For 16 crystals of three elements we calculated minimum optical phonon frequency, minimum direct gap and bulk modulus with PBE+D3(BJ), using GPAW, and collected the results in the table. The column for mean atomic mass is taken from the formula, not from the calculations.

| crystal | structure | mean atomic mass (u) | min. optical phonon at Γ (cm⁻¹) | minimum direct gap (eV) | bulk modulus (GPa) |
|---|---|---|---|---|---|
| GaB3P4 | P-43m | 28.3 | 173 | 0.268 | 139.0 |
| ZrPCl | P3m1 | 52.5 | 134 | 1.901 | 33.5 |
| Al3AsP2 | I-4m2 | 36.3 | 103 | 1.847 | 83.3 |
| ZrAsBr | P3m1 | 82.0 | 95 | 1.599 | 31.6 |
| Pt2SnS6 | P-31m | 77.9 | 81 | 0.916 | 41.3 |
| Al3AsP2 | P3m1 | 36.3 | 76 | 2.420 | 83.2 |
| MgZnBr4 | C2/m | 68.2 | 71 | 3.463 | 21.6 |
| Al3SbAs2 | I-4m2 | 58.8 | 68 | 1.223 | 66.0 |
| ZnGeBr6 | R3 | 77.2 | 59 | 1.440 | 16.7 |
| HfSeS | P2/m | 96.5 | 58 | 0.647 | 37.7 |
| Mg2PI | R3m | 51.6 | 49 | 1.166 | 28.8 |
| CaCdBr4 | C2/m | 78.7 | 49 | 3.070 | 17.4 |
| Mg2AsBr | R3m | 50.9 | 47 | 0.185 | 29.8 |
| ZrTiCl8 | P2 | 42.3 | 46 | 2.495 | 13.3 |
| HfCdCl6 | R3 | 63.0 | 41 | 3.704 | 13.5 |
| CdHgI4 | P-4m2 | 136.8 | 16 | 1.506 | 13.8 |

No crystal here exceeds the minimum optical phonon frequency of GaB3P4, which is 173 cm⁻¹, and none falls below that of CdHgI4, which is 16 cm⁻¹. In most pairs, the crystal with the higher bulk modulus also has the higher minimum optical phonon frequency. Compare Al3AsP2 (P3m1) with ZrPCl. With 83.2 GPa, Al3AsP2 (P3m1) has a higher bulk modulus than ZrPCl (33.5 GPa), and still its minimum optical phonon frequency of 76 cm⁻¹ is lower than that of ZrPCl, which is 134 cm⁻¹. Another case that does not fit is Al3SbAs2 compared with ZrAsBr. With 66.0 GPa, Al3SbAs2 has a higher bulk modulus than ZrAsBr with 31.6 GPa, and still the minimum optical phonon frequency of Al3SbAs2 (68 cm⁻¹) is lower than that of ZrAsBr (95 cm⁻¹). For the 5 crystals that contain phosphorus, the mean minimum optical phonon frequency is 107 cm⁻¹. For all other crystals it is 57 cm⁻¹.